The electron affinity, band gap and ionisation energy of films that contain phosphorus

Calculations with PBEsol in SIESTA yield the electron affinity, band gap and ionisation energy of the 17 films that contain phosphorus in the table. The geometries come from an earlier relaxation with r2SCAN.

| crystal | crystal structure | film | electron affinity (eV) | band gap (eV) | ionisation energy (eV) |
|---|---|---|---|---|---|
| AlGa3InP5(11-20) | R3m | 3.9 Å | 3.7 | 1.98 | 5.6 |
| AlGaIn2P4(010) | Cm | 4.0 Å | 3.6 | 1.97 | 5.6 |
| AlGa2As2P(010) | Cm | 4.0 Å | 3.6 | 1.86 | 5.5 |
| In3AsP2(11-20) | P3m1 | 4.2 Å | 3.4 | 1.80 | 5.2 |
| AlInSbP(11-20) | R3m | 4.3 Å | 3.5 | 1.72 | 5.3 |
| Al5As3P2(100) | I-4m2 | 7.9 Å | 4.2 | 1.15 | 5.3 |
| Ga2PN(11-20) | P3m1 | 5.3 Å | 4.3 | 1.05 | 5.3 |
| NaSnP(11-20) | P6_3mc | 7.9 Å | 2.5 | 0.97 | 3.5 |
| Al2In2P3N(11-20) | P3m1 | 9.6 Å | 4.3 | 0.84 | 5.2 |
| Al3AsPN(010) | Imm2 | 7.4 Å | 4.0 | 0.70 | 4.7 |
| In3AsPN(11-20) | P3m1 | 7.9 Å | 4.4 | 0.66 | 5.0 |
| Al2SbP(11-20) | P3m1 | 6.1 Å | 4.4 | 0.57 | 5.0 |
| GaInP2(11-20) | R3m | 6.0 Å | 4.7 | 0.55 | 5.2 |
| BP(10-10) | wurtzite | 11.0 Å | 4.5 | 0.53 | 5.0 |
| CaCuP(11-20) | P6_3/mmc | 6.0 Å | 3.4 | 0.53 | 3.9 |
| Cs4CdAsP(11-20) | R3m | 15.5 Å | 1.3 | 0.50 | 1.8 |
| AlGaAsP(010) | Cm | 5.9 Å | 4.9 | 0.39 | 5.3 |

At the extremes of band gap stand AlGa3InP5(11-20) with 1.98 eV and AlGaAsP(010) with 0.39 eV. Where the ionisation energy is higher, the band gap is mostly larger too.

The tendency does not hold for AlGaAsP(010) and NaSnP(11-20): the ionisation energy of AlGaAsP(010) is higher (5.3 eV against 3.5 eV), but its band gap, 0.39 eV, is smaller than that of NaSnP(11-20), 0.97 eV. For the 7 crystals that contain indium, the band gap averages 1.36 eV. The remaining crystals average 0.82 eV. Nearly equal in ionisation energy (5.2 eV and 5.3 eV), In3AsP2(11-20) and Ga2PN(11-20) differ clearly in band gap (1.80 eV and 1.05 eV).